**Density of states near the Fermi level, defect formation energy, maximum shift of a host atom and outward shift of the neighbours for a set of zirconium vacancies**

Listed below are 9 zirconium vacancies, each with its density of states near the Fermi level, defect formation energy, maximum shift of a host atom and outward shift of the neighbours, all calculated with r2SCAN as implemented in the unnamed plane-wave code.

\begin{tabular}{lrrrrrr}
\hline
crystal & crystal structure & defect & DOS within 0.4 eV of the Fermi level (states/eV per atom) & defect formation energy (eV) & max. shift of a host atom (Å) & mean outward shift of neighbours (Å) \\
\hline
ZrHf2C3 & P-3m1 & Zr vacancy, cell of 23 atoms & 0.284 & 9.703 & 0.1 & 0.102 \\
Zr3Ta2C5 & R-3m & Zr vacancy (site 2 of 2), cell of 29 atoms & 0.180 & 6.402 & 0.1 & 0.081 \\
ZrTiSi2 & Pmc2\_1 & Zr vacancy, cell of 31 atoms & 0.439 & 3.770 & 0.1 & -0.111 \\
ZrTi3Si4 & Cmc2\_1 & Zr vacancy, cell of 31 atoms & 0.449 & 3.592 & 0.2 & -0.121 \\
ZrSi2 & Fddd & Zr vacancy, cell of 35 atoms & 0.373 & 3.179 & 0.1 & -0.018 \\
ZrH & P4\_2/mmc & Zr vacancy, cell of 31 atoms & 0.512 & 2.907 & 0.2 & -0.098 \\
Zr3HfNb2N6 & P-6m2 & Zr vacancy (site 1 of 2), cell of 47 atoms & 0.278 & 2.754 & 0.1 & 0.067 \\
Zr2HfTi2N5 & Cm & Zr vacancy (site 2 of 2), cell of 29 atoms & 0.271 & 2.446 & 0.2 & 0.071 \\
Zr2Sb & I4/mmm & Zr vacancy (8-fold site), cell of 29 atoms & 0.702 & 1.254 & 0.2 & -0.122 \\
\hline
\end{tabular}

The outward shift of the neighbours ranges from −0.122 Å for the Zr vacancy in Zr2Sb to 0.102 Å for the Zr vacancy in ZrHf2C3. The outward shift of the neighbours and the density of states near the Fermi level move in opposite directions in most cases, though not in every pair of crystals. The Zr vacancy in ZrHf2C3 departs from this trend. Its outward shift of the neighbours is larger than that of the Zr vacancy in Zr2HfTi2N5 (0.102 Å against 0.071 Å), yet its density of states near the Fermi level is higher (0.284 states/eV per atom against 0.271 states/eV per atom). A similar outward shift of the neighbours does not guarantee a similar density of states near the Fermi level: the Zr vacancy in ZrTi3Si4 and the Zr vacancy in Zr2Sb, at −0.121 Å and −0.122 Å, have a density of states near the Fermi level of 0.449 states/eV per atom and 0.702 states/eV per atom respectively. These defects are neutral. In each case the energy is for atoms exchanged with the pure elements.